### Ionisation energy and band gap of films that contain tin: calculated values

In the table that follows, 16 films that contain tin are listed together with their ionisation energy and band gap. These values were not measured but calculated, with HSE06 in VASP. Before these calculations, the structures had been relaxed with a different method, r2SCAN.

```json
[
  {"crystal": "Li2SnF6(10-10)", "crystal structure": "P-31m", "film": "17.5 Å", "ionisation energy (eV)": 10.581, "band gap (eV)": 7.76},
  {"crystal": "TiSnS4(110)", "crystal structure": "Imma", "film": "5.0 Å", "ionisation energy (eV)": 6.632, "band gap (eV)": 1.83},
  {"crystal": "Sn3N4(0001)", "crystal structure": "P6_3/m", "film": "8.6 Å", "ionisation energy (eV)": 6.412, "band gap (eV)": 0.99},
  {"crystal": "GeSn2N4(010)", "crystal structure": "P2_1/m", "film": "8.3 Å", "ionisation energy (eV)": 6.347, "band gap (eV)": 1.08},
  {"crystal": "SiSn(11-20)", "crystal structure": "wurtzite", "film": "4.2 Å, H-capped", "ionisation energy (eV)": 5.848, "band gap (eV)": 3.40},
  {"crystal": "SnPb2Se3(100)", "crystal structure": "Immm", "film": "4.3 Å", "ionisation energy (eV)": 5.101, "band gap (eV)": 1.99},
  {"crystal": "Si2Ge3Sn(100)", "crystal structure": "Pmn2_1", "film": "6.1 Å, H-capped", "ionisation energy (eV)": 5.093, "band gap (eV)": 2.15},
  {"crystal": "Sn4PbTe4Se(100)", "crystal structure": "I4/mmm", "film": "4.4 Å", "ionisation energy (eV)": 4.987, "band gap (eV)": 1.52},
  {"crystal": "ZnSnSb2(110)", "crystal structure": "I-42d", "film": "6.7 Å", "ionisation energy (eV)": 4.921, "band gap (eV)": 0.28},
  {"crystal": "SnPb2Te2Se(100)", "crystal structure": "Imm2", "film": "4.4 Å", "ionisation energy (eV)": 4.730, "band gap (eV)": 1.40},
  {"crystal": "Sn3TeSe2(100)", "crystal structure": "Immm", "film": "8.7 Å", "ionisation energy (eV)": 4.696, "band gap (eV)": 0.95},
  {"crystal": "Si5Sn(010)", "crystal structure": "Imm2", "film": "11.9 Å, H-capped", "ionisation energy (eV)": 4.626, "band gap (eV)": 1.22},
  {"crystal": "SnPbTe2(110)", "crystal structure": "P4/mmm", "film": "9.5 Å", "ionisation energy (eV)": 4.387, "band gap (eV)": 0.72},
  {"crystal": "SnSe(001)", "crystal structure": "rock salt", "film": "9.0 Å", "ionisation energy (eV)": 4.301, "band gap (eV)": 0.64},
  {"crystal": "YAuSn(110)", "crystal structure": "half-Heusler", "film": "4.7 Å", "ionisation energy (eV)": 3.924, "band gap (eV)": 0.71},
  {"crystal": "KSnAs(10-10)", "crystal structure": "P6_3mc", "film": "7.1 Å", "ionisation energy (eV)": 3.393, "band gap (eV)": 0.78}
]
```

- The values of the band gap spanned the range between ZnSnSb2(110), with 0.28 eV, and Li2SnF6(10-10), with 7.76 eV.
- Where the ionisation energy was higher, the band gap was mostly larger too.
- One exception was Sn3N4(0001): its ionisation energy was higher than that of Si2Ge3Sn(100) (6.412 eV against 5.093 eV), yet its band gap, 0.99 eV, was smaller than the 2.15 eV of Si2Ge3Sn(100).
- The comparison of ZnSnSb2(110) with KSnAs(10-10) gave one more exception. In spite of the higher ionisation energy of ZnSnSb2(110), 4.921 eV compared with 3.393 eV, its band gap of 0.28 eV was smaller than the 0.78 eV of KSnAs(10-10).